# Computed longitudinal speed of sound, mean nearest-neighbour distance, elastic constant C33 and Poisson's ratio in crystals that contain tellurium

For 14 crystals that contain tellurium, the longitudinal speed of sound, mean nearest-neighbour distance, elastic constant C33 and Poisson's ratio were calculated with Stillinger-Weber, using LAMMPS 22 Jul 2025. The values are collected below.

```
crystal      structure  longitudinal speed of sound (km/s)  mean nearest-neighbour distance (Å)  C33 (GPa)  Poisson's ratio
HgTe            P6_422                                2.66                               2.8654      91.27             0.44
Zn2HgTe3          P3m1                                3.34                               2.6624      72.94             0.34
Zn6Te5S           P31m                                4.26                               2.5226     102.36             0.33
Zn3Te2S          I-4m2                                4.69                               2.5157      92.86             0.33
Zn4TeSeS2         P3m1                                5.49                               2.4161     131.64             0.33
Zn2CdHgTe4         I-4                                3.36                               2.6884      68.49             0.33
HgCdTe2            R3m                                3.06                               2.7993      69.61             0.32
Cd2HgTe3          P3m1                                3.17                               2.8010      70.98             0.31
Zn3CdTe2Se2       P3m1                                4.28                               2.5518     108.71             0.31
Cd4HgTe5           I-4                                3.27                               2.8015      61.87             0.31
ZnCd7Te8          P3m1                                3.48                               2.7687      73.75             0.30
Cd2TeS             R3m                                3.91                               2.6129      94.61             0.27
Cd7HgTe2S6        P3m1                                4.21                               2.5551     105.56             0.27
Cd6TeS5           P31m                                4.57                               2.5479     112.18             0.24
```

On the whole, the longitudinal speed of sound falls as the mean nearest-neighbour distance rises: where the mean nearest-neighbour distance is larger, the longitudinal speed of sound tends to be lower. Cd4HgTe5 and HgCdTe2 go the other way. Although the mean nearest-neighbour distance of Cd4HgTe5 is larger (2.8015 Å versus 2.7993 Å), its longitudinal speed of sound of 3.27 km/s is higher than the 3.06 km/s found for HgCdTe2. Taking only the 6 crystals that contain sulfur, the mean longitudinal speed of sound comes to 4.52 km/s, against 3.33 km/s for the remaining ones. These calculations say nothing about whether each crystal can be made, and some of them exist only on paper.